# Data set of point defects in crystals that contain gallium: distance to the site's neighbours and change in volume per atom

Here you will find 13 point defects in crystals that contain gallium, each with its distance to the site's neighbours and change in volume per atom. None of these values are measured. They come from PBEsol calculations run in VASP.

| crystal | crystal structure | defect | mean distance to neighbours (Å) | change in volume (%) |
|---|---|---|---|---|
| ScAl2GaO6 | P-3m1 | 16.7% Cl | 2.677 | 17.484 |
| Ga3AlN4 | P3m1 | 4.17% C | 1.963 | 0.660 |
| GaInAs2 | Cm | 12.5% Ge | 2.510 | 0.972 |
| Li5GaTeN2 | P4/mmm | Cl-doped, cell of 36 atoms | 2.862 | -1.439 |
| Ga2SbAs | R3m | 25% Si | 2.510 | -0.599 |
| Ga3SbAsP | P3m1 | 16.7% Sn | 2.747 | 4.598 |
| Al2Ga3N5 | Cm | Si-doped, cell of 30 atoms | 1.785 | -0.247 |
| AlGaIn2As4 | P3m1 | Zn-doped, cell of 32 atoms | 2.466 | -0.710 |
| Ga3InB2P6 | P3m1 | Si-doped, cell of 36 atoms | 2.235 | -0.397 |
| LuGa3 | Cu3Au type | 25% Ta | 2.861 | -3.743 |
| GaInSbAs | Pmm2 | 12.5% Zn, −2.4% biaxial strain in the (100) plane | 2.524 | -0.442 |
| CaGa | Cmcm | 12.5% Sn | 2.775 | 3.540 |
| GaInTe2 | I4/mcm | Sn-doped, cell of 32 atoms | 2.888 | 1.070 |

Knowing the change in volume per atom of a crystal in this table tells you little about its distance to the site's neighbours.